# Computed density, minimum optical phonon frequency and shear modulus for crystals of space group Pmmn

For 6 crystals of space group Pmmn, the density, minimum optical phonon frequency and shear modulus were calculated with EAM using LAMMPS and are given below.

```
crystal,density (g/cm³),min. optical phonon at Γ (cm⁻¹),shear modulus (GPa)
CoCu,8.9,120,61
NiPd,10.4,107,44
Co3Ag,9.2,90,44
CuAg,9.5,77,28
TiAgPd2,9.4,73,36
Al5Cu,3.7,52,39
```

- CoCu has the highest shear modulus in the table at 61 GPa, while CuAg has the lowest at 28 GPa.
- In most cases, the minimum optical phonon frequency is higher where the shear modulus is higher.
- Compared with CuAg, Al5Cu has a higher shear modulus, 39 GPa against 28 GPa, and nevertheless a lower minimum optical phonon frequency, 52 cm⁻¹ against 77 cm⁻¹.
- A mean shear modulus of 36 GPa is found for the 3 crystals that contain silver, against 48 GPa for all others.